Distance to the site's neighbours and maximum gap near the Fermi level across point defects in crystals that contain selenium

The table below lists the calculated distance to the site's neighbours and maximum gap near the Fermi level of 17 point defects in crystals that contain selenium. All values were obtained with r2SCAN+D3(BJ) in VASP.

```
crystal,crystal structure,defect,mean distance to neighbours (Å),max. gap near the Fermi level (eV)
GaIn3TeSe3,P3m1,8.33% Si,2.42,0.4
W4Se5S3,Pm,12.5% Ta,2.50,0.8
SnSeS,P2_1/m,12.5% Al,2.52,1.0
HgSe,P3_221,"S-doped, cell of 24 atoms",2.41,1.1
PtSnSe2S2,P3m1,16.7% Bi,2.76,0.3
Ga3InSe4,P3m1,"Al-doped, cell of 32 atoms",2.43,1.2
Hf2SeS3,P3m1,"Lu-doped, cell of 24 atoms",2.63,0.9
ZrHf3Se8,P2/m,"As-doped, cell of 24 atoms",2.64,0.4
WMoSe2S2,P3m1,"Br-doped, cell of 36 atoms",2.64,0.5
W2TeSeS2,P3m1,"Mo-doped, cell of 24 atoms",2.56,0.7
HfSnSe2S2,P3m1,"I-doped, cell of 24 atoms",2.95,0.9
WSeS,Pm,25% Cl,2.55,0.4
Bi5SbTe5Se4,P3m1,8.33% I,3.22,0.4
W3MoSe4S4,Pm,"Cl-doped, cell of 24 atoms",2.52,0.8
W2TeSe2S,P3m1,"P-doped, cell of 24 atoms",2.41,0.3
SiSe2,P2_1/c,3.12% Cl,2.60,1.4
BiSbTeSe2,R3m,14.3% Ti,2.76,0.7
```

No consistent connection between maximum gap near the Fermi level and distance to the site's neighbours can be read from these values.